### Calculated values for aluminium-doped crystals, distance to the site's neighbours and change in volume per atom

For 15 aluminium-doped crystals we calculated the distance to the site's neighbours and change in volume per atom with PET-OMAD-S, using UPET 0.3.1. The results are collected in the table below.

\begin{tabular}{lrrrr}
\hline
crystal & crystal structure & defect & mean distance to neighbours (Å) & change in volume (\%) \\
\hline
Zn3CdO4 & R3m & Al-doped, cell of 32 atoms & 1.82 & -0.53 \\
GeSiC2 & R3m & Al-doped, cell of 28 atoms & 2.02 & 1.10 \\
TaSiC2 & P3m1 & Al-doped, cell of 32 atoms & 2.02 & 0.85 \\
TiN & rock salt & Al-doped, cell of 32 atoms & 2.04 & -0.45 \\
ZnHgTeS & P3m1 & Al-doped, cell of 32 atoms & 2.32 & -1.01 \\
CaSi2 & CdI2 type & Al-doped, cell of 27 atoms & 2.43 & 0.45 \\
SiGe3 & P-6m2 & Al-doped, cell of 32 atoms & 2.43 & 0.69 \\
CdP2 & Pna2\_1 & Al-doped, cell of 24 atoms & 2.44 & -1.64 \\
Ge11Pb & P3m1 & Al-doped, cell of 48 atoms & 2.44 & -1.60 \\
Si4Ge5Sn & R3m & Al-doped, cell of 30 atoms & 2.47 & 0.64 \\
Ni4SiGe & Pmn2\_1 & Al-doped, cell of 24 atoms & 2.47 & 0.45 \\
SiGe4Sn3 & P-43m & Al-doped, cell of 32 atoms & 2.48 & -1.37 \\
SrGa2Au2 & Cmme & Al-doped, cell of 30 atoms & 2.56 & 0.01 \\
Ga4SnSb2Te & I-42m & Al-doped, cell of 32 atoms & 2.67 & 0.13 \\
TiSi2 & Cmcm & Al-doped, cell of 30 atoms & 2.75 & 0.54 \\
\hline
\end{tabular}

- Knowing the distance to the site's neighbours of a crystal in this set does not tell you much about its change in volume per atom.
- Although the distance to the site's neighbours of Al-doped Si4Ge5Sn (2.47 Å) almost matches that of Al-doped SiGe4Sn3 (2.48 Å), the change in volume per atom does not: 0.64 % against -1.37 %.
- Of the crystals listed, Al-doped TiSi2 has the largest distance to the site's neighbours (2.75 Å) and Al-doped Zn3CdO4 has the smallest distance to the site's neighbours (1.82 Å).